## Table of density of states near the Fermi level and minimum optical phonon frequency: crystals that contain palladium

For 10 crystals that contain palladium, the density of states near the Fermi level and minimum optical phonon frequency given here were computed at the rev-vdW-DF2 level using CP2K.

```
crystal                DOS within 0.2 eV of the Fermi level (states/eV per atom)  min. optical phonon at Γ (cm⁻¹)
BaPd2Bi2 (P4/mmm)                                                          0.648                           -33.31
BaPd2Sb2 (P4/mmm)                                                          0.512                            25.13
BaPd2P2 (I4/mmm)                                                           0.412                            41.58
PdTe2 (CdI2 type)                                                          0.492                            78.73
Cd3Pd2 (P-3m1)                                                             0.380                            83.12
LaPd3 (Cu3Au type)                                                         0.249                            93.16
TaPd3 (Cu3Au type)                                                         1.655                           105.64
ScPd3 (Cu3Au type)                                                         0.686                           133.21
TiPd3 (Cu3Au type)                                                         0.591                           136.88
PdPtSi (half-Heusler)                                                      0.469                           173.64
```

In this set of crystals, the minimum optical phonon frequency shows no clear dependence on the density of states near the Fermi level. Among the crystals listed, TaPd3 has the highest density of states near the Fermi level, at 1.655 states/eV per atom, while LaPd3 has the lowest, at 0.249 states/eV per atom.

Negative entries in the phonon frequency table should be read as imaginary frequencies, and they indicate that the structure is not stable in this form.